# Values of mean nearest-neighbour distance and formation energy for crystals of space group C2/m

The table below holds the mean nearest-neighbour distance and formation energy of 16 crystals of space group C2/m. All values were calculated with PBEsol in VASP 6.6.1.

```
crystal      mean nearest-neighbour distance (Å)  formation energy (eV/atom)
Mn5O8                                       1.89                       -1.74
Co2PdPtO4                                   1.91                       -0.94
MgSnO3                                      1.96                       -2.13
Sr2CuAuO4                                   2.08                       -1.67
MgZnCdO3                                    2.11                       -1.70
Hf5N5O2                                     2.15                       -2.30
Sc3BiN4                                     2.22                       -1.29
Co3RuSi8                                    2.31                       -0.51
Ta4Co7Ag                                    2.46                       -0.07
La8TeSe2SO8                                 2.53                       -3.13
CuSn3                                       2.78                        0.06
Al5In                                       2.83                        0.08
Al2GaTe3                                    2.84                       -0.25
Al6Sn                                       2.85                        0.07
BiSbTe3                                     2.97                       -0.01
Hg2Pb3Te5                                   3.09                       -0.21
```

Of the crystals listed, Al5In has the highest formation energy, at 0.08 eV/atom, and La8TeSe2SO8 the lowest formation energy, at -3.13 eV/atom. As a tendency, crystals whose formation energy is higher also have a larger mean nearest-neighbour distance. A counterexample is Co2PdPtO4, whose formation energy of -0.94 eV/atom is higher than the -3.13 eV/atom of La8TeSe2SO8, while its mean nearest-neighbour distance, 1.91 Å, is smaller than the 2.53 Å found for La8TeSe2SO8. The comparison of Al5In with Hg2Pb3Te5 runs counter to the tendency as well: a higher formation energy, 0.08 eV/atom as opposed to -0.21 eV/atom, goes with a mean nearest-neighbour distance that is smaller, 2.83 Å as opposed to 3.09 Å.